Table below has 8 antimony vacancies. Columns: maximum shift of a host atom and outward shift of the neighbours. All values calculated with PET-OMAD-S+D3(BJ) in UPET 0.3.1.

```
crystal       crystal structure                                                                defect  max. shift of a host atom (Å)  mean outward shift of neighbours (Å)
GaIn3Sb4                   Amm2                  Sb vacancy (next to 2 Ga and 2 In), cell of 31 atoms                            0.7                                 −0.11
Sb2Se3                     R-3m                                          Sb vacancy, cell of 34 atoms                            0.1                                 −0.06
Sb4Te5Se                     P1                            Sb vacancy (site 3 of 4), cell of 29 atoms                            0.3                                 −0.13
Al3Ga2Sb5                   R3m                            Sb vacancy (site 2 of 5), cell of 29 atoms                            0.7                                 −0.53
Sb4Te3Se3                    Cm                            Sb vacancy (site 1 of 4), cell of 29 atoms                            0.3                                 −0.14
Sb2As2Te3Se3                R3m                            Sb vacancy (site 1 of 2), cell of 29 atoms                            0.3                                 −0.15
Sb2Te2Se                   R-3m  Sb vacancy, +2% biaxial strain in the (0001) plane, cell of 34 atoms                            0.1                                 −0.05
BiSb3Te5Se                    –                     Sb vacancy (site 3 of 3), sheet, cell of 19 atoms                            2.4                                 −0.49
```

The Sb vacancy in Sb2Te2Se has the largest outward shift of the neighbours in the table, −0.05 Å. The Sb vacancy in Al3Ga2Sb5 has the smallest, −0.53 Å. As outward shift of the neighbours goes up, maximum shift of a host atom mostly goes down. A few rows do not fit. The Sb vacancy in GaIn3Sb4 and the Sb vacancy in Sb2As2Te3Se3 go against this. Outward shift of the neighbours: −0.11 Å for the Sb vacancy in GaIn3Sb4, −0.15 Å for the Sb vacancy in Sb2As2Te3Se3. Maximum shift of a host atom: 0.7 Å for the Sb vacancy in GaIn3Sb4, 0.3 Å for the Sb vacancy in Sb2As2Te3Se3. So the Sb vacancy in GaIn3Sb4 has the larger outward shift of the neighbours but the larger maximum shift of a host atom.